Exercise: mean nearest-neighbour distance and formation energy across crystals that contain cadmium

The table below lists the calculated mean nearest-neighbour distance and formation energy of 11 crystals that contain cadmium, obtained with PBE in VASP 6.6.1. Only the mean atomic mass was obtained without calculation, simply from the formula. Not all of the crystals here need be makeable, and calculations of this kind cannot settle that. Some exist only on paper.

```
crystal      structure  mean atomic mass (u)  mean nearest-neighbour distance (Å)  formation energy (eV/atom)
Zn5CdO6          P-4m2                    45                                 2.02                     -1.3483
MgCd4O5           R-3m                    55                                 2.32                     -1.3238
ZnCdO2           P-6m2                    52                                 2.16                     -1.0808
Cd2SeS             R3m                    84                                 2.60                     -0.6206
Cd8Te3Se2S3         Pm                    96                                 2.66                     -0.5361
CdS             P3_121                    72                                 2.59                     -0.5201
Cd5Hg3Se4S4        R3m                   100                                 2.62                     -0.4466
CdPb2Te2Se        I4mm                   143                                 3.04                     -0.3952
Cd3SnTe4        P4/mmm                   121                                 3.05                     -0.2865
CdSnBiP            R3m                   118                                 2.65                     -0.0119
InCd         CsCl type                   114                                 3.23                      0.0488
```

Mean atomic mass and formation energy tend to move together here, a higher mean atomic mass mostly coming with a higher formation energy. CdPb2Te2Se runs against this trend. Its mean atomic mass is higher than that of InCd (143 u against 114 u), yet its formation energy is lower (-0.3952 eV/atom against 0.0488 eV/atom). Reading down the column, InCd has the highest formation energy, 0.0488 eV/atom, and Zn5CdO6 the lowest, -1.3483 eV/atom. Averaged over the 3 crystals that contain oxygen, the formation energy comes to -1.2510 eV/atom, compared with -0.3460 eV/atom for the rest.